### Table of density of states near the Fermi level and degree of spin polarisation near the Fermi level for crystals that contain cobalt

I ran PW91 calculations in FLEUR for 8 crystals that contain cobalt. The table gives their density of states near the Fermi level and degree of spin polarisation near the Fermi level. I took structures that had already been relaxed with PBE.

\begin{tabular}{lrr}
\hline
crystal & DOS within 0.2 eV of the Fermi level (states/eV per atom) & degree of spin polarisation (\%) \\
\hline
Co3Cu2 (P-3m1) & 1.322 & 81.93 \\
Co3Ir (Cmc2\_1) & 1.149 & 17.22 \\
Co3Ni2W2 (I4mm) & 1.053 & 53.31 \\
FeCoPd2 (Cmmm) & 0.934 & 70.08 \\
Co2Cu4PdPt (P4mm) & 0.743 & 50.26 \\
FeCoNiPd (Pmmm) & 0.715 & 59.06 \\
Mn2Co2N (Cmmm) & 0.702 & 29.85 \\
MnCo2Ge (Heusler) & 0.330 & 96.70 \\
\hline
\end{tabular}

MnCo2Ge comes out with the highest degree of spin polarisation near the Fermi level, 96.70 %. At the other end is Co3Ir, with 17.22 %. I see no clear relation between density of states near the Fermi level and degree of spin polarisation near the Fermi level in this table.